Here we report calculated mean nearest-neighbour distance, ionisation energy and band gap for 11 films that contain sulfur. All values come from PBEsol calculations run in VASP.

```json
[
  {"crystal": "SiS2(110)", "crystal structure": "I-42d", "film": "7.6 Å", "mean nearest-neighbour distance (Å)": 2.0692, "ionisation energy (eV)": 6.705, "band gap (eV)": 2.289},
  {"crystal": "MgZn2CdS4(010)", "crystal structure": "Cm", "film": "7.8 Å", "mean nearest-neighbour distance (Å)": 2.3163, "ionisation energy (eV)": 6.243, "band gap (eV)": 2.515},
  {"crystal": "Mg2Zn3Se2S3(11-20)", "crystal structure": "R3m", "film": "5.9 Å", "mean nearest-neighbour distance (Å)": 2.3442, "ionisation energy (eV)": 6.047, "band gap (eV)": 2.629},
  {"crystal": "Cd2SeS(11-20)", "crystal structure": "R3m", "film": "4.2 Å", "mean nearest-neighbour distance (Å)": 2.4844, "ionisation energy (eV)": 5.848, "band gap (eV)": 2.000},
  {"crystal": "ZnHgSeS(11-20)", "crystal structure": "P3m1", "film": "6.0 Å", "mean nearest-neighbour distance (Å)": 2.3770, "ionisation energy (eV)": 5.788, "band gap (eV)": 1.599},
  {"crystal": "Cd5Se2S3(010)", "crystal structure": "Cm", "film": "6.3 Å", "mean nearest-neighbour distance (Å)": 2.5030, "ionisation energy (eV)": 5.762, "band gap (eV)": 1.625},
  {"crystal": "La3B3S2O7(010)", "crystal structure": "–", "film": "8 Å, S at the surface", "mean nearest-neighbour distance (Å)": 1.6332, "ionisation energy (eV)": 5.371, "band gap (eV)": 1.971},
  {"crystal": "Sn2SeS(100)", "crystal structure": "Pmn2_1", "film": "6.2 Å", "mean nearest-neighbour distance (Å)": 2.5576, "ionisation energy (eV)": 4.948, "band gap (eV)": 0.644},
  {"crystal": "KSbS2(001)", "crystal structure": "C2/c", "film": "11.7 Å", "mean nearest-neighbour distance (Å)": 2.6024, "ionisation energy (eV)": 4.719, "band gap (eV)": 1.218},
  {"crystal": "Sr4Se3S(10-10)", "crystal structure": "R-3m", "film": "6.3 Å", "mean nearest-neighbour distance (Å)": 2.8900, "ionisation energy (eV)": 4.257, "band gap (eV)": 1.073},
  {"crystal": "Na4SeS(101)", "crystal structure": "P4/mmm", "film": "3.8 Å", "mean nearest-neighbour distance (Å)": 2.8148, "ionisation energy (eV)": 3.953, "band gap (eV)": 2.185}
]
```

On the whole, the mean nearest-neighbour distance falls as the ionisation energy rises. One departure concerns Mg2Zn3Se2S3(11-20) and La3B3S2O7(010). With 6.047 eV, Mg2Zn3Se2S3(11-20) has a higher ionisation energy than La3B3S2O7(010) with 5.371 eV, but its mean nearest-neighbour distance is larger: 2.3442 Å compared with 1.6332 Å. The ionisation energy ranges from 3.953 eV for Na4SeS(101) to 6.705 eV for SiS2(110).